For 11 crystals that contain indium, the net spin moments per atom were calculated with r2SCAN using VASP 6.6.1, and the results are given in the table. Prior to these calculations, the structures were relaxed with PBE+U. Unlike the other quantities, the mean atomic mass was not calculated but derived from the formula. Whether all of these crystals can be made is not shown by calculations of this kind, and several exist only on paper.

```json
[
  {"crystal": "Mn4InO8 (P6_3mc)", "mean atomic mass (u)": 35.58, "net moment per atom (μB)": 1.154},
  {"crystal": "InFeF5 (Cmcm)", "mean atomic mass (u)": 37.95, "net moment per atom (μB)": 0.000},
  {"crystal": "InFeCu2F7 (Imma)", "mean atomic mass (u)": 39.16, "net moment per atom (μB)": 0.000},
  {"crystal": "RbCrIn2F10 (Pmma)", "mean atomic mass (u)": 39.79, "net moment per atom (μB)": 0.000},
  {"crystal": "MnInCoO4 (C2/c)", "mean atomic mass (u)": 41.81, "net moment per atom (μB)": 0.714},
  {"crystal": "MnZnInO4 (Imma)", "mean atomic mass (u)": 42.73, "net moment per atom (μB)": 0.000},
  {"crystal": "In2FeNiO6 (C2/c)", "mean atomic mass (u)": 44.02, "net moment per atom (μB)": 0.600},
  {"crystal": "Sr5V2InO10 (I4/mmm)", "mean atomic mass (u)": 45.27, "net moment per atom (μB)": 0.164},
  {"crystal": "MnIn3F6 (P4/mnc)", "mean atomic mass (u)": 51.34, "net moment per atom (μB)": 0.400},
  {"crystal": "Mn2In3TlO8 (R3m)", "mean atomic mass (u)": 56.19, "net moment per atom (μB)": 0.012},
  {"crystal": "Ba3InCoO6 (R-3c)", "mean atomic mass (u)": 61.98, "net moment per atom (μB)": 0.000}
]
```

The mean atomic mass and the net spin moment per atom do not appear to be related in any systematic way here.